For 13 films with (100) faces that contain sulfur, we calculated the surface energy and mean nearest-neighbour distance with PET-OMat-S in UPET 0.3.1, and the results are gathered in the table below.

```
crystal	crystal structure	film	surface energy (J/m²)	mean nearest-neighbour distance (Å)
Pb2SeS(100)	Pmmn	8.6 Å	0.241	2.7894
BaZrS3(100)	Pnma	10.6 Å	0.467	2.6118
Cd5Te2S3(100)	I-4m2	4.4 Å	0.206	2.5761
ZnCd2Hg2S5(100)	Imm2	6.1 Å	0.309	2.4676
Mg2ZnSe2S(100)	Cmc2_1	18.5 Å	0.428	2.4483
Mn2HgS3(100)	Imm2	8.1 Å	0.350	2.3897
Zn5TeSeS3(100)	Imm2	5.9 Å	0.345	2.3721
RuGeS(100)	Pmn2_1	7.4 Å	1.237	2.3417
SrS3(100)	Aea2	13.5 Å	0.249	2.3098
MgZn4S5(100)	Imm2	3.8 Å	0.343	2.2818
Ag3AsS4(100)	Pmn2_1	3.9 Å	0.305	2.2661
LiZnPS4(100)	I-4	14.3 Å	0.235	2.1435
Ti4CS(100)	I-4m2	8.9 Å	1.040	2.1291
```

Knowing the mean nearest-neighbour distance of a crystal here tells us little about its surface energy. The mean nearest-neighbour distance of LiZnPS4(100) (2.1435 Å) is close to that of Ti4CS(100) (2.1291 Å). Their surface energy, however, is quite different, 0.235 J/m² for LiZnPS4(100) and 1.040 J/m² for Ti4CS(100). RuGeS(100) has the highest surface energy of the table, 1.237 J/m². At the other end is Cd5Te2S3(100), with 0.206 J/m².